Calculated ionisation energy, band gap and electron affinity for sheets that contain selenium

The following table covers 7 sheets that contain selenium and gives their ionisation energy, band gap and electron affinity as calculated with PBE+D3 in PySCF. The crystal structures come from an earlier relaxation with PBE+D3(BJ).

```
crystal,form,ionisation energy (eV),band gap (eV),electron affinity (eV)
GaSe,3 layers,5.25,1.2,4.034
GaInSeS,single layer,5.80,1.4,4.442
HgSnSe2,2 layers,5.39,0.9,4.525
BiSbTeSe2,"turned 180°, Se over Te",5.30,0.7,4.649
InSe,"turned 180°, Se over a hollow",5.67,1.0,4.680
Bi2Se3,2 layers,5.71,0.5,5.183
SnSe2,2 layers,6.10,0.6,5.450
```

GaInSeS tops the table in band gap with 1.4 eV. Bi2Se3 sits at the bottom with 0.5 eV. A larger band gap usually goes with a smaller electron affinity in this set. One exception is GaInSeS compared with GaSe. Its band gap is larger (1.4 eV against 1.2 eV), while its electron affinity is larger (4.442 eV against 4.034 eV).